For 8 crystals of space group P4/mbm, the table gives the density of states near the Fermi level, electron–phonon coupling constant and lattice parameter c calculated with PBEsol in the unnamed plane-wave code.

| crystal | DOS within 0.2 eV of the Fermi level (states/eV per atom) | electron–phonon coupling λ | c (Å) |
|---|---|---|---|
| Zr2WSi2 | 0.33 | 0.21 | 3.75 |
| TiTa2Si2 | 0.29 | 0.16 | 3.48 |
| Ti2VSi2 | 0.54 | 0.23 | 3.43 |
| Ti2WSi2 | 0.40 | 0.25 | 3.42 |
| Ta3B2 | 0.26 | 0.20 | 3.27 |
| Nb3B2 | 0.28 | 0.20 | 3.27 |
| Mo3B2 | 0.49 | 0.61 | 3.12 |
| V3B2 | 0.36 | 0.17 | 2.98 |

The table shows a tendency for a larger electron–phonon coupling constant to go along with a higher density of states near the Fermi level. Ta3B2 and TiTa2Si2 go against this tendency. The electron–phonon coupling constant of Ta3B2 is larger (0.20 against 0.16), but its density of states near the Fermi level is lower (0.26 states/eV per atom against 0.29 states/eV per atom). The largest electron–phonon coupling constant in the table belongs to Mo3B2 (0.61), the smallest to TiTa2Si2 (0.16).